## The layer spacing and mean nearest-neighbour distance of sheets that contain sulfur

The table below lists the layer spacing and mean nearest-neighbour distance of 10 sheets that contain sulfur. All values were calculated with PET-MAD-S 1.6+D3(BJ) in UPET.

```
crystal                     form  layer spacing (Å)  mean nearest-neighbour distance (Å)
Hf2TiS6                 2 layers              5.803                               2.4751
WS2           parallel, S over S              6.631                               2.4083
MoSeS                   3 layers              6.337                               2.4475
MoS2         parallel, S over Mo              6.155                               2.4042
Sb2S3                   3 layers              9.133                               2.7020
SnSeS     turned 180°, Se over S              6.821                               2.6273
GeS2                    2 layers              5.542                               2.2336
InS                     4 layers              8.121                               2.5220
Bi4Te3S3                2 layers              9.870                               2.8598
GeSnS4                  3 layers              5.887                               2.4541
```

Looking at the layer spacing column, Bi4Te3S3 comes out on top with 9.870 Å and GeS2 at the bottom with 5.542 Å. The layer spacing mostly follows the mean nearest-neighbour distance, so that a larger mean nearest-neighbour distance tends to come with a larger layer spacing. This does not hold for Hf2TiS6 and WS2. Although Hf2TiS6 has the larger mean nearest-neighbour distance of the two (2.4751 Å against 2.4083 Å), its layer spacing is smaller, at 5.803 Å against 6.631 Å.